We calculate the volume per atom and density of 9 crystals that contain zinc with PBE, using SIESTA, and collect the results in the table below. The column for mean atomic mass comes from the formula alone.

```
crystal     structure  mean atomic mass (u)  volume per atom (Å³)  density (g/cm³)
BaCaMg2Zn2       Amm2                  59.5                  25.9            3.807
Zn3TeC           P3m1                  67.2                  17.2            6.466
TiZnRh2        P4/mmm                  79.8                  14.2            9.349
Zn3CdO4            Pm                  46.6                  13.4            5.771
InGaZnO4          R3m                  44.8                  12.3            6.069
ZnCoO2             Cm                  39.1                  12.1            5.346
HfZnO3            R32                  58.4                  12.0            8.076
MgZnGe2O6          Cm                  33.1                  11.5            4.772
ZnAlGaO4          R3m                  32.3                  10.7            4.991
```

- For volume per atom, the values run between 10.7 Å³ for ZnAlGaO4 and 25.9 Å³ for BaCaMg2Zn2.
- In most cases, a higher mean atomic mass goes together with a larger volume per atom.
- Compare TiZnRh2 with BaCaMg2Zn2: TiZnRh2 has the higher mean atomic mass, 79.8 u against 59.5 u, while its volume per atom of 14.2 Å³ is smaller than the 25.9 Å³ of BaCaMg2Zn2.
- Compare BaCaMg2Zn2 and HfZnO3: almost equal in mean atomic mass (59.5 u, 58.4 u), they part clearly in volume per atom (25.9 Å³, 12.0 Å³).
- On average, the volume per atom comes to 12.0 Å³ for the 6 crystals that contain oxygen and to 19.1 Å³ for the rest.